We calculated the ionisation energy and minimum direct gap of 7 films with (11-20) faces with PBE+D3(BJ), running the calculations in GPAW. The table gathers the results. The geometry of each crystal comes from an earlier relaxation with r2SCAN, a separate method.

| crystal | crystal structure | film | ionisation energy (eV) | minimum direct gap (eV) |
|---|---|---|---|---|
| MgSiO3(11-20) | R3c | 9.7 Å | 6.4 | 3.68 |
| MgSe(11-20) | wurtzite | 10.6 Å | 6.2 | 2.86 |
| MgTe(11-20) | wurtzite | 13.8 Å | 5.8 | 2.65 |
| KInS2(11-20) | R-3m | 7.9 Å | 5.2 | 2.52 |
| Zn2CdSeS2(11-20) | P3m1 | 3.9 Å | 6.0 | 2.43 |
| Si2GeSn(11-20) | R3m | 4.1 Å, H-capped | 5.0 | 2.06 |
| MgCdSe2(11-20) | R3m | 6.5 Å | 5.8 | 2.06 |

The highest ionisation energy belongs to MgSiO3(11-20) (6.4 eV), the lowest to Si2GeSn(11-20) (5.0 eV). Sort the rows by minimum direct gap and the ionisation energy mostly climbs along with it, so a larger minimum direct gap usually means a higher ionisation energy. The trend breaks for MgTe(11-20) and Zn2CdSeS2(11-20): MgTe(11-20) has a larger minimum direct gap (2.65 eV, against 2.43 eV for Zn2CdSeS2(11-20)), but the ionisation energy of MgTe(11-20) is lower, at 5.8 eV against 6.0 eV.